What follows is a table of 7 point defects in crystals that contain oxygen. For each, the change in volume per atom, maximum gap near the Fermi level and substitution energy come from calculations with vdW-DF3-opt2, carried out in Quantum ESPRESSO.

```
crystal,crystal structure,defect,change in volume (%),max. gap near the Fermi level (eV),substitution energy (eV)
SrTiO3,I4/mcm,"Cu-doped, cell of 40 atoms",-0.526,1.282,9.665
TiO2,I4_1/amd,"Pt-doped, cell of 30 atoms",0.883,1.685,8.986
LiTaO3,R3c,"B-doped, cell of 40 atoms",-0.881,3.539,4.005
ZnO,wurtzite,"Ta-doped, cell of 36 atoms",4.715,0.627,0.661
AlAgO2,P6_3/mmc,"Au-doped, cell of 32 atoms",0.127,1.215,0.173
SrO,rock salt,"Ca-doped, cell of 32 atoms",-1.194,3.264,-0.247
In2Ge2O7,C2/m,"Si-doped, cell of 33 atoms",-2.050,2.039,-3.688
```

On the whole, the maximum gap near the Fermi level and the change in volume per atom move in opposite directions: where the maximum gap near the Fermi level is larger, the change in volume per atom is usually smaller. One exception is B-doped LiTaO3. Its maximum gap near the Fermi level of 3.539 eV is larger than the 2.039 eV of Si-doped In2Ge2O7, but its change in volume per atom, at -0.881 %, is larger than that of Si-doped In2Ge2O7, at -2.050 %. The maximum gap near the Fermi level ranges from 0.627 eV for Ta-doped ZnO up to 3.539 eV for B-doped LiTaO3.

The defects are neutral, and the energies listed assume that atoms are exchanged with the pure elements.